# Results for crystals of three elements: volume per atom and density

Calculations with BLYP, performed in VASP 6.6.1, provide the volume per atom and density of the 12 crystals of three elements tabulated below. Unlike the other columns, the mean atomic mass is derived from the formula alone and not from the calculations.

```
crystal	structure	mean atomic mass (u)	volume per atom (Å³)	density (g/cm³)
LiTaO3	R3c	47.2	11.150	7.03
Sc4InN5	I4/mmm	36.5	12.220	4.96
NaTaO3	R3c	50.4	12.528	6.68
Ta5NbC6	P-6	89.1	12.854	11.52
ZrHf3C4	Cmmm	84.3	13.110	10.68
LaLuO3	Pnma	72.4	15.430	7.79
Al10WMo	P321	45.8	16.012	4.75
TiNb2Si2	P4/mbm	58.0	16.383	5.88
Zr2AlC	P6_3/mmc	55.4	18.081	5.08
Ta5NbP6	P-6	98.6	19.181	8.54
SnSiO4	F-43m	35.1	23.182	2.52
HfSiO4	F-43m	45.1	23.742	3.15
```

Among the entries, Ta5NbC6 has the highest density, at 11.52 g/cm³, and SnSiO4 has the lowest density, at 2.52 g/cm³. The data suggest that density and mean atomic mass are linked, in the sense that a higher mean atomic mass is mostly found together with a higher density. A counterexample is provided by LiTaO3 and TiNb2Si2. The former has the higher density, 7.03 g/cm³ as opposed to 5.88 g/cm³, but the lower mean atomic mass, 47.2 u as opposed to 58.0 u. TiNb2Si2 is less dense than LiTaO3 even though its atoms are heavier. The reason is that they take up more room, with a volume per atom of 16.383 Å³ against 11.150 Å³. A comparison of group means shows that the 3 crystals that contain silicon average 3.85 g/cm³ in density, and the others 7.45 g/cm³.

As is usual for BLYP, the volumes are expected to be slightly larger than measured ones and the densities slightly smaller.